Calculated mean nearest-neighbour distance, minimum direct gap and lattice parameter c (method PBE, code Quantum ESPRESSO) are tabulated for 15 crystals with the wurtzite structure.

| crystal | mean nearest-neighbour distance (Å) | minimum direct gap (eV) | c (Å) |
|---|---|---|---|
| MgTe | 2.817 | 2.37 | 7.50 |
| InP | 2.576 | 0.50 | 6.90 |
| MgSe | 2.594 | 2.55 | 6.86 |
| CuBr | 2.471 | 0.45 | 6.64 |
| BeTe | 2.450 | 2.72 | 6.59 |
| MgS | 2.464 | 3.39 | 6.49 |
| LiCl | 2.388 | 5.93 | 6.28 |
| BeSe | 2.240 | 3.96 | 6.02 |
| BeS | 2.110 | 5.09 | 5.67 |
| GeC | 1.991 | 2.77 | 5.34 |
| GaN | 1.967 | 1.74 | 5.24 |
| SiC | 1.892 | 3.95 | 5.07 |
| AlN | 1.904 | 4.01 | 5.02 |
| LiF | 1.884 | 7.65 | 4.89 |
| BN | 1.567 | 8.24 | 4.22 |

The lattice parameter c follows the mean nearest-neighbour distance in most cases: a larger mean nearest-neighbour distance, a larger lattice parameter c. Compare MgSe and InP: mean nearest-neighbour distance 2.594 Å and 2.576 Å, lattice parameter c 6.86 Å and 6.90 Å. Despite the larger mean nearest-neighbour distance, MgSe has the smaller lattice parameter c. In the table, BN has the smallest mean nearest-neighbour distance, 1.567 Å, and MgTe the largest, 2.817 Å.